**Overview of outward shift of the neighbours and maximum shift of a host atom in point defects in crystals that contain cobalt**

This page collects the outward shift of the neighbours and maximum shift of a host atom of 9 point defects in crystals that contain cobalt, as calculated with EAM in LAMMPS 22 Jul 2025.

```
crystal	crystal structure	defect	mean outward shift of neighbours (Å)	max. shift of a host atom (Å)
CoNi9Pd2	P4/mmm	Pd vacancy, cell of 47 atoms	-0.069	0.08
Al2Co	CdI2 type	Al-on-Co antisite, cell of 27 atoms	0.146	0.15
CoMo15	Pm-3m	Mo vacancy (site 2 of 4), cell of 31 atoms	-0.051	0.06
Fe2CoNi5	Pmmm	Ni vacancy (site 4 of 4), cell of 31 atoms	-0.036	0.07
Fe2Co3	I4/mmm	Co vacancy (14-fold site), cell of 24 atoms	-0.037	0.15
TaCo2	R-3m	Ta-on-Co antisite (site 1 of 2), +1% biaxial strain in the (111) plane, cell of 24 atoms	0.061	0.07
Fe3CoNi8	Cmmm	Ni vacancy (site 2 of 3), cell of 23 atoms	-0.029	0.05
CoCuAg2	Cm	Co-on-Ag antisite (next to 7 Ag, 3 Co and 2 Cu), cell of 24 atoms	-0.053	0.09
CoCu	R-3m	Cu vacancy, cell of 31 atoms	-0.042	0.05
```

Of all the entries, the Al-on-Co antisite in Al2Co comes out with the largest outward shift of the neighbours (0.146 Å) and the Pd vacancy in CoNi9Pd2 with the smallest outward shift of the neighbours (-0.069 Å). There is no clear trend linking the maximum shift of a host atom to the outward shift of the neighbours in this set.